**Formation energy, shear modulus and volume per atom for a set of crystals that contain arsenic**

Below are the calculated formation energy, shear modulus and volume per atom of 9 crystals that contain arsenic. All values were obtained with PBEsol+D3(BJ) in SIESTA.

\begin{tabular}{lrrrr}
\hline
crystal & structure & formation energy (eV/atom) & shear modulus (GPa) & volume per atom (Å³) \\
\hline
Ga3AsPN & Imm2 & -0.27 & 51.9 & 17.456 \\
Al5As2P3 & I-4m2 & -0.45 & 42.8 & 21.173 \\
Al3As2P & Imm2 & -0.42 & 41.1 & 21.818 \\
Al2SbAs & R3m & -0.18 & 33.4 & 25.631 \\
ZnAlAsSe & R3m & -0.45 & 32.2 & 22.443 \\
MgZnGe2As4 & I-4 & -0.10 & 30.5 & 23.201 \\
In3AsPN & Imm2 & -0.03 & 29.8 & 22.305 \\
In3As2P & Imm2 & -0.15 & 28.3 & 26.933 \\
AlHgAsSe & R3m & -0.32 & 24.0 & 24.995 \\
\hline
\end{tabular}

Ga3AsPN shows the highest shear modulus, 51.9 GPa, while AlHgAsSe shows the lowest shear modulus, 24.0 GPa. In most cases, a higher shear modulus goes with a smaller volume per atom.

Al2SbAs and In3AsPN run against this tendency: Al2SbAs has the higher shear modulus (33.4 GPa against 29.8 GPa), yet its volume per atom is larger (25.631 Å³ against 22.305 Å³). The 5 crystals that contain phosphorus have a mean shear modulus of 38.8 GPa, the others one of 30.0 GPa.